**Crystals of space group R3m: band gap, elastic constant C11 and elastic constant C12**

Using VASP and PBEsol, we calculated the band gap, elastic constant C11 and elastic constant C12 of 17 crystals of space group R3m, and the table that follows lists them for each crystal.

```
crystal	band gap (eV)	C11 (GPa)	C12 (GPa)
AlGa2In2Sb5	0.0	83	32.1
Al3Ga2Sb4As	0.2	103	34.5
ZnSnN2	0.0	254	108.2
Zn2HgS3	0.7	100	51.9
ZnAlAsSe	1.3	121	45.2
Ti2Pt2SiGe	0.9	280	128.5
Mg2PCl	0.2	74	44.2
HfSiGe4N8	1.9	425	155.4
CdGeN2	0.0	174	92.2
Sc2Ni2SnTe	0.2	194	63.6
Mg2BeCd2Te5	1.4	61	30.6
MgGeN2	0.2	261	94.6
Li3NbTe3Se	1.5	12	4.1
MgCdTe2	1.3	60	30.8
MnInBr3	0.6	47	21.0
MgSnSeS	0.4	101	40.9
Al4GaSb3P2	0.2	113	39.1
```

As a rule, though not without exceptions, the crystals whose elastic constant C11 is higher are also those whose elastic constant C12 is higher. Not every pair follows the trend. Compare Al3Ga2Sb4As and Mg2PCl: the elastic constant C11 is 103 GPa for Al3Ga2Sb4As and 74 GPa for Mg2PCl, while the elastic constant C12 is 34.5 GPa and 44.2 GPa, so here the elastic constant C12 is lower for the crystal whose elastic constant C11 is higher. Averaged over the 4 crystals that contain germanium, the elastic constant C12 comes to 117.7 GPa, compared with 42.0 GPa for the rest of the table. Band gaps calculated with PBEsol are usually smaller than measured ones. The calculations cannot tell us whether each of these crystals can be made, and a few of them exist only on paper.